### Computed elastic constant C11 and Young's modulus for a set of crystals of the Cu3Au type

This section reports the elastic constant C11 and Young's modulus of 17 crystals of the Cu3Au type. The values were calculated with SevenNet, using SevenNet-l3i5.

```
crystal	C11 (GPa)	Young's modulus (GPa)
FePd3	255.32	187.2
NbIr3	424.12	289.6
ZrPt3	297.77	180.5
MnNi3	235.27	186.1
GaNi3	240.96	181.0
HfCo3	208.66	105.6
Mn3Sb	286.32	231.4
TiCo3	163.65	112.9
Al3Co	181.38	123.0
Cu3Pd	186.84	138.7
ScPd3	188.23	134.5
Ru3Sb	300.78	125.3
GaPt3	285.38	167.0
Pd3Pt	229.71	155.3
Pt3Pb	214.81	107.4
InPt3	246.56	138.7
CuAu3	159.64	66.0
```

In general, the Young's modulus is higher where the elastic constant C11 is higher. Compare Ru3Sb and MnNi3: the elastic constant C11 is higher for Ru3Sb (300.78 GPa against 235.27 GPa), whereas the Young's modulus of Ru3Sb is lower (125.3 GPa against 186.1 GPa). This does not follow the tendency. The elastic constants C11 range from 159.64 GPa for CuAu3 to 424.12 GPa for NbIr3.